Gathered in the table are 9 films with (001) faces, together with their surface energy, band gap and electron affinity as calculated with VASP using PBE.

| crystal | crystal structure | film | surface energy (J/m²) | band gap (eV) | electron affinity (eV) |
|---|---|---|---|---|---|
| LuN(001) | rock salt | 9.5 Å | 1.2 | 0.310 | 2.97 |
| BaZrS3(001) | Pnma | 10.6 Å | 0.5 | 1.014 | 4.74 |
| Mg2ZnO3(001) | Immm | 18.1 Å | 2.0 | 1.449 | 2.93 |
| MgGeO3(001) | C2/c | 5.1 Å | 1.0 | 2.649 | 3.68 |
| TlCl(001) | rock salt | 16.3 Å | 0.1 | 2.713 | 2.76 |
| SnF2(001) | P4_12_12 | 10.6 Å | 0.1 | 3.255 | 2.35 |
| CsAlBr4(001) | Pnma | 5.1 Å | 0.0 | 4.456 | 2.30 |
| KF(001) | rock salt | 5.4 Å | 0.2 | 5.008 | 0.90 |
| MgF2(001) | rutile | 6.2 Å | 0.9 | 6.155 | 2.14 |

Taken together, the entries show the electron affinity falling as the band gap grows in most cases, so that a larger band gap mostly goes with a smaller electron affinity. One departure from the trend concerns BaZrS3(001) and LuN(001). Although the band gap of BaZrS3(001) is larger, at 1.014 eV compared with 0.310 eV, its electron affinity is larger, 4.74 eV against 2.97 eV. The 3 crystals that contain fluorine have a mean electron affinity of 1.80 eV, compared with 3.23 eV for the remainder. Of the crystals in the table, BaZrS3(001) has the largest electron affinity, at 4.74 eV, while KF(001) has the smallest, at 0.90 eV.